We calculated the band gaps of 18 crystals that contain gallium with vdW-DF-cx, using VASP 6.6.1, and collect the results here. Before these calculations, all structures had been relaxed with PBEsol. The mean atomic mass is not a result of the calculations. It follows directly from the formula.

| crystal | structure | band gap (eV) | mean atomic mass (u) |
|---|---|---|---|
| Ga4CdNiBi4 | C222 | 0.000 | 128.59 |
| GaIn3Sb3As | Amm2 | 0.000 | 106.80 |
| Ga3In2Sb5 | I-4m2 | 0.000 | 104.76 |
| GaCu2BTe4 | I-4 | 0.778 | 89.75 |
| Ga3Sb2As | Cmc2_1 | 0.000 | 87.94 |
| GaAlSb2 | P3m1 | 0.176 | 85.06 |
| Ga3SbAs2 | P3m1 | 0.000 | 80.13 |
| Ga3SbAsP | Cm | 0.189 | 72.80 |
| GaIn3P4 | Cm | 0.669 | 67.26 |
| GaCu2BSe4 | I-4 | 0.966 | 65.44 |
| Al3GaSbAs3 | Ima2 | 0.504 | 62.15 |
| Al3GaSbAs3 | R3m | 0.605 | 62.15 |
| Ga3AsP2 | Cmc2_1 | 1.031 | 57.67 |
| TaNbGa2O8 | I-42d | 2.127 | 45.11 |
| GaCu2BS4 | I-4 | 1.877 | 41.98 |
| NbGaO4 | I-4m2 | 1.836 | 37.77 |
| Al2GaN3 | Immm | 2.722 | 27.62 |
| RbGaH4 | I-4m2 | 3.869 | 26.54 |

The mean atomic mass and the band gap tend to move in opposite directions, so a higher mean atomic mass usually comes with a smaller band gap. One exception is GaCu2BTe4, with a mean atomic mass of 89.75 u and a band gap of 0.778 eV, compared with Ga3SbAsP, with a mean atomic mass of 72.80 u and a band gap of 0.189 eV. Its mean atomic mass is higher, but its band gap is larger. Not every crystal here is known to be makeable. Calculations like these cannot show that, and some of the crystals exist only on paper.